Here are the mean nearest-neighbour distance and density I calculated for 19 crystals of four elements, using MACE-MPA-0 as implemented in MACE. The mean atomic mass follows from the formula of each crystal and is not one of the calculated results.

<table>
<tr><th>crystal</th><th>mean atomic mass (u)</th><th>mean nearest-neighbour distance (Å)</th><th>density (g/cm³)</th></tr>
<tr><td>CuCSN (P6_3mc)</td><td>30.41</td><td>1.4759</td><td>2.82</td></tr>
<tr><td>TaNbV2O8 (C2/m)</td><td>41.98</td><td>2.0025</td><td>6.01</td></tr>
<tr><td>YTaPb2O6 (Pmm2)</td><td>78.03</td><td>2.0797</td><td>8.00</td></tr>
<tr><td>Ti2GePbO6 (P4/mmm)</td><td>47.16</td><td>2.1173</td><td>6.42</td></tr>
<tr><td>ZrSnPb2O6 (I4mm)</td><td>72.03</td><td>2.1640</td><td>8.14</td></tr>
<tr><td>Ta4Nb2C2N (P1)</td><td>105.29</td><td>2.1737</td><td>12.58</td></tr>
<tr><td>CsYHf2O6 (P4/mmm)</td><td>67.48</td><td>2.2181</td><td>7.90</td></tr>
<tr><td>Y2ScAlN4 (R-3m)</td><td>38.22</td><td>2.2747</td><td>5.16</td></tr>
<tr><td>Ba2LaNbO6 (P4/mmm)</td><td>60.25</td><td>2.3019</td><td>5.83</td></tr>
<tr><td>CdCu2GeS4 (Ama2)</td><td>55.05</td><td>2.3025</td><td>4.41</td></tr>
<tr><td>HfWGeC (R3m)</td><td>111.74</td><td>2.3067</td><td>12.74</td></tr>
<tr><td>ZrHf2SiS8 (Cm)</td><td>61.06</td><td>2.3748</td><td>4.28</td></tr>
<tr><td>Zn2Ge2AsP3 (C2)</td><td>55.48</td><td>2.3754</td><td>4.34</td></tr>
<tr><td>Al5SbAs5P (Cm)</td><td>55.19</td><td>2.4586</td><td>3.86</td></tr>
<tr><td>BaFe2SbP (I4mm)</td><td>80.35</td><td>2.4903</td><td>6.57</td></tr>
<tr><td>KNbCu2Se4 (Ama2)</td><td>71.87</td><td>2.5803</td><td>4.33</td></tr>
<tr><td>EuAlPtGe2 (Imm2)</td><td>103.86</td><td>2.6205</td><td>8.49</td></tr>
<tr><td>In2Ag2TeSe3 (C2)</td><td>101.24</td><td>2.6807</td><td>5.50</td></tr>
<tr><td>RbCaInP2 (P-4m2)</td><td>60.46</td><td>2.8853</td><td>2.92</td></tr>
</table>

Of all the crystals in the table, HfWGeC has the highest density, at 12.74 g/cm³, while CuCSN has the lowest, at 2.82 g/cm³. The mean atomic mass and the density broadly go together here, so that a higher mean atomic mass usually comes with a higher density. An example that does not follow the pattern is ZrHf2SiS8, whose mean atomic mass of 61.06 u exceeds the 41.98 u of TaNbV2O8, while the density of ZrHf2SiS8 (4.28 g/cm³) is lower than that of TaNbV2O8 (6.01 g/cm³). Although the atoms of ZrHf2SiS8 are heavier than those of TaNbV2O8, ZrHf2SiS8 is less dense. The reason is the volume per atom: 23.678 Å³ for ZrHf2SiS8 against 11.597 Å³ for TaNbV2O8. Density is mean atomic mass over volume per atom, so the extra room more than makes up for the heavier atoms. KNbCu2Se4 and Ti2GePbO6 go against it too, since KNbCu2Se4 has the higher mean atomic mass (71.87 u against 47.16 u) and yet its density is lower than that of Ti2GePbO6 (4.33 g/cm³ against 6.42 g/cm³). KNbCu2Se4 is the less dense of the two even though its atoms are heavier, because they take up more room, 27.567 Å³ per atom against 12.192 Å³ for Ti2GePbO6. Since density is the mean atomic mass divided by the volume per atom, this accounts for it entirely. The 3 crystals that contain carbon have a mean density of 9.38 g/cm³, while the others average 5.76 g/cm³.